### Worked example: band gaps of crystals of two elements

Consider the following 9 crystals of two elements. Their band gaps were calculated using VASP 6.6.1 at the optB86b-vdW level, and the results are given in the table. Before these calculations were made, each structure was relaxed using LDA. We should add that the mean atomic mass comes from the formula of each crystal rather than from the calculations.

| crystal | structure | band gap (eV) | mean atomic mass (u) |
|---|---|---|---|
| SiO2 | P2_13 | 5.74 | 20.03 |
| ZrO2 | P2_1/c | 3.73 | 41.07 |
| CdF2 | fluorite | 3.22 | 50.14 |
| Ge3N4 | Fd-3m | 2.26 | 39.13 |
| Ge3N4 | P6_3/m | 2.24 | 39.13 |
| CoCu | WC type | 0.00 | 61.24 |
| TiAg | P4/nmm | 0.00 | 77.87 |
| LiHg3 | P6_3/mmc | 0.00 | 152.18 |
| La3Si2 | P4/mbm | 0.00 | 94.58 |

Crystals with a larger band gap tend, on the whole, to have a lower mean atomic mass. Compare CdF2 with Ge3N4 (P6_3/m): CdF2 has the larger band gap, 3.22 eV as against 2.24 eV, and yet its mean atomic mass (50.14 u) is higher than that of Ge3N4 (P6_3/m) (39.13 u).